The table collects SevenNet-l3i5 results from SevenNet for the elastic constant C44, elastic constant C13, mean nearest-neighbour distance and minimum optical phonon frequency of 12 crystals of space group P-6m2.

| crystal | C44 (GPa) | C13 (GPa) | mean nearest-neighbour distance (Å) | min. optical phonon at Γ (cm⁻¹) |
|---|---|---|---|---|
| CoCu7 | 48 | 129 | 2.54 | 110.4 |
| Sc4AlGeC2 | 64 | 64 | 2.47 | 81.1 |
| FeNi2Pt | 73 | 88 | 2.50 | 74.3 |
| Ta2Mo3C5 | 144 | 148 | 2.21 | 70.7 |
| Na2LiBiO4 | 23 | 25 | 2.19 | 69.4 |
| Ni4Si3Ge3 | 46 | 126 | 2.37 | 68.6 |
| Ti6VSiC4 | 62 | 105 | 2.22 | 59.8 |
| ZnCr4SiC2 | 44 | 161 | 2.12 | 58.3 |
| Ti2Se2O | 27 | 27 | 2.33 | 56.2 |
| KAgMo2C2 | 27 | 48 | 2.34 | 52.1 |
| Eu2Sc2As2C | 28 | 43 | 2.62 | 45.6 |
| Al2CuHgO4 | 15 | 38 | 1.96 | 30.5 |

A higher minimum optical phonon frequency largely goes together with a higher elastic constant C44, though not for every pair of crystals. CoCu7 departs from this trend: its minimum optical phonon frequency is higher than that of Ta2Mo3C5 (110.4 cm⁻¹ against 70.7 cm⁻¹), yet its elastic constant C44 is lower (48 GPa against 144 GPa). The elastic constant C44 ranges from 15 GPa for Al2CuHgO4 to 144 GPa for Ta2Mo3C5.